The table lists the band gaps of 11 crystals of space group C2/m that contain tin, calculated with PBEsol in SIESTA. The mean atomic mass is taken from the formula, so it is not an output of the calculations.

```
crystal      mean atomic mass (u)  band gap (eV)
SnO2                        50.24          0.585
ZrPt2SnS8                   71.38          0.439
ZrSnO4                      45.66          2.917
SnPb4Te2S3                 129.89          0.210
HgSn2Pb3Te6                152.10          0.000
SiGeSn                      73.14          0.000
Pt3Sn4                     151.44          0.000
TiPt2SnS8                   67.77          0.241
CuAu5Sn6                   146.72          0.000
HfPt2SnS8                   78.65          0.464
CoNi2Sn2S2                  68.27          0.000
```

Crystals with a higher mean atomic mass mostly have a smaller band gap. SnPb4Te2S3 goes against this tendency: its mean atomic mass is higher than that of CoNi2Sn2S2 (129.89 u against 68.27 u), yet its band gap is larger (0.210 eV against 0.000 eV). The series TiPt2SnS8 0.241 eV, ZrPt2SnS8 0.439 eV, HfPt2SnS8 0.464 eV differs in only one element, taken further down the same group each time, and the band gap increases throughout. Some of the crystals considered here exist only on paper, and the calculations do not show whether all of them can be made.